**Mean nearest-neighbour distance, electron affinity and minimum direct gap of films with (010) faces**

The table holds the mean nearest-neighbour distance, electron affinity and minimum direct gap of 12 films with (010) faces. All values are my own calculations with r2SCAN, run in VASP 6.6.1.

```
crystal         crystal structure    film  mean nearest-neighbour distance (Å)  electron affinity (eV)  minimum direct gap (eV)
NaMoO3F(010)               P2_1/m   3.7 Å                               1.8659                     4.2                     4.18
Al2InSb3(010)                Imm2   6.7 Å                               2.6980                     4.8                     0.83
Sr2PdO3(010)                 Immm   4.0 Å                               2.1405                     2.5                     0.95
SiO2(010)                      Cc  13.1 Å                               1.5815                     4.3                     2.32
ZnCdSeS(010)               Pmc2_1   7.0 Å                               2.4029                     3.8                     2.22
CaCd2C3N6(010)               C2/m   5.3 Å                               1.4814                     2.6                     2.86
AlGa2InP4(010)                 Cm   7.8 Å                               2.3477                     3.7                     2.19
SiGeN2O(010)                   Cc   5.6 Å                               1.6673                     4.1                     2.58
CaAl2O4(010)               P2_1/m   9.4 Å                               1.9342                     1.0                     4.64
Al2GaAs3(010)                Imm2  12.2 Å                               2.4393                     4.1                     1.99
MgCd2C3N6(010)               C2/m  10.3 Å                               1.4803                     2.5                     2.86
In3SbAsP(010)                  Cm   8.9 Å                               2.6023                     3.8                     1.28
```

In this set the minimum direct gap is smallest for Al2InSb3(010) (0.83 eV) and largest for CaAl2O4(010) (4.64 eV). There is a tendency for the minimum direct gap to be smaller in crystals whose mean nearest-neighbour distance is larger, but it does not hold for every pair. An exception I find is CaAl2O4(010), whose mean nearest-neighbour distance (1.9342 Å) is larger than that of SiO2(010) (1.5815 Å) while its minimum direct gap (4.64 eV) is larger than that of SiO2(010) (2.32 eV). ZnCdSeS(010) and Sr2PdO3(010) likewise break the pattern. Of the two, ZnCdSeS(010) has the larger mean nearest-neighbour distance, 2.4029 Å against 2.1405 Å for Sr2PdO3(010). Even so, the minimum direct gap I obtained for ZnCdSeS(010), 2.22 eV, is larger than the 0.95 eV of Sr2PdO3(010). The 3 crystals that contain indium have a mean minimum direct gap of 1.43 eV, the others one of 2.73 eV.